Calculated maximum shift of a host atom, outward shift of the neighbours and defect formation energy for germanium vacancies in crystals that contain germanium

What follows is a table of maximum shift of a host atom, outward shift of the neighbours and defect formation energy for 8 germanium vacancies in crystals that contain germanium, computed with MACE-MPA-0 in MACE 0.3.16.

```
crystal       crystal structure                                       defect  max. shift of a host atom (Å)  mean outward shift of neighbours (Å)  defect formation energy (eV)
Ti4AlGeC2                 P-6m2                 Ge vacancy, cell of 31 atoms                           0.05                                   0.0                           2.3
GeTe                        R3m                 Ge vacancy, cell of 31 atoms                           0.14                                   0.0                           0.0
Ge                        Pm-3m                 Ge vacancy, cell of 31 atoms                           0.18                                   0.2                           0.6
Ge2Sn5C3                   P3m1   Ge vacancy (site 1 of 2), cell of 29 atoms                           0.37                                  -0.3                          -0.4
Si3Ge2                     Imm2   Ge vacancy (site 4 of 4), cell of 29 atoms                           0.37                                  -0.3                           2.3
Si5Ge5Sn2                  P3m1   Ge vacancy (site 5 of 5), cell of 35 atoms                           0.39                                  -0.1                           2.6
Si4GeC3                    Amm2                 Ge vacancy, cell of 31 atoms                           0.45                                  -0.4                          -0.3
Si10Ge12SnPb                 P1  Ge vacancy (site 6 of 12), cell of 23 atoms                           1.78                                  -0.5                           1.6
```

The maximum shift of a host atom and the outward shift of the neighbours mostly move in opposite directions here, with a larger maximum shift of a host atom usually meaning a smaller outward shift of the neighbours. An example that does not fit is the Ge vacancy in Ge, whose maximum shift of a host atom of 0.18 Å is larger than the 0.05 Å of the Ge vacancy in Ti4AlGeC2, while its outward shift of the neighbours, at 0.2 Å, is larger than the 0.0 Å of the Ge vacancy in Ti4AlGeC2. Averaged over the 3 crystals that contain tin, the maximum shift of a host atom is 0.85 Å. For the remaining crystals the mean is 0.24 Å. The Ge vacancy in Si10Ge12SnPb has the largest maximum shift of a host atom in the table, at 1.78 Å. The smallest maximum shift of a host atom belongs to the Ge vacancy in Ti4AlGeC2, at 0.05 Å.